Listed are 7 crystals of space group P4/mmm that contain tellurium with their density of states near the Fermi level, Debye temperature and lattice parameter a, as calculated with PBEsol in VASP. Mean atomic masses are taken from the formulas, not from the calculations.

| crystal | DOS within 0.2 eV of the Fermi level (states/eV per atom) | elastic Debye temperature (K) | mean atomic mass (u) | a (Å) |
|---|---|---|---|---|
| Li2InPTe | 0.253 | 253.60 | 57.5 | 3.76 |
| Cd3SnTe4 | 0.287 | 201.15 | 120.8 | 4.30 |
| MgHgTe2 | 0.348 | 196.42 | 120.0 | 4.22 |
| Cd4Te3Se | 0.373 | 203.74 | 113.9 | 4.18 |
| AgInTe2 | 0.429 | 207.28 | 119.5 | 4.21 |
| Hg4TeSe2S | 0.524 | 168.09 | 140.0 | 4.07 |
| NbTeF2 | 0.558 | 327.03 | 64.6 | 4.04 |

Where the mean atomic mass is higher, the Debye temperature is mostly lower. One exception is Cd3SnTe4 compared with MgHgTe2: its mean atomic mass is higher (120.8 u against 120.0 u), but its Debye temperature is higher (201.15 K against 196.42 K). The highest Debye temperature is found for NbTeF2 and the lowest Debye temperature for Hg4TeSe2S, at 327.03 K and 168.09 K.